The lattice parameter a and density of crystals with the rock-salt structure

We calculated the lattice parameter a and density of 13 crystals with the rock-salt structure with PBEsol+D3, using GPAW, and collect the results here. The column with the mean atomic mass needs no calculation, since it follows from the formula.

| crystal | a (Å) | mean atomic mass (u) | density (g/cm³) |
|---|---|---|---|
| LiF | 3.93 | 13.0 | 2.8 |
| TiC | 4.27 | 29.9 | 5.1 |
| TaN | 4.35 | 97.5 | 15.7 |
| HfN | 4.48 | 96.2 | 14.2 |
| HfC | 4.59 | 95.3 | 13.1 |
| ZrC | 4.64 | 51.6 | 6.9 |
| CaO | 4.75 | 28.0 | 3.5 |
| LiCl | 5.01 | 21.2 | 2.2 |
| ZrS | 5.13 | 61.6 | 6.1 |
| AgCl | 5.39 | 71.7 | 6.1 |
| CsH | 6.17 | 67.0 | 3.8 |
| SnTe | 6.23 | 123.2 | 6.8 |
| KI | 6.92 | 83.0 | 3.3 |

On the whole, a higher density goes with a higher mean atomic mass, but not in every case. Compare ZrC and KI. The density is higher for ZrC (6.9 g/cm³ against 3.3 g/cm³), but the mean atomic mass of ZrC is lower (51.6 u against 83.0 u), contrary to the trend. Although KI has heavier atoms than ZrC, its density is lower. This is because its volume per atom is larger, 41.50 Å³ compared with 12.49 Å³. With almost equal density (6.9 g/cm³ for ZrC, 6.8 g/cm³ for SnTe), these two still differ clearly in mean atomic mass: 51.6 u against 123.2 u. Along TiC 5.1 g/cm³, ZrC 6.9 g/cm³, HfC 13.1 g/cm³, where one element moves down its group and the rest stays the same, the density goes up at every step. In this table, TaN has the highest density, at 15.7 g/cm³, and LiCl the lowest, at 2.2 g/cm³.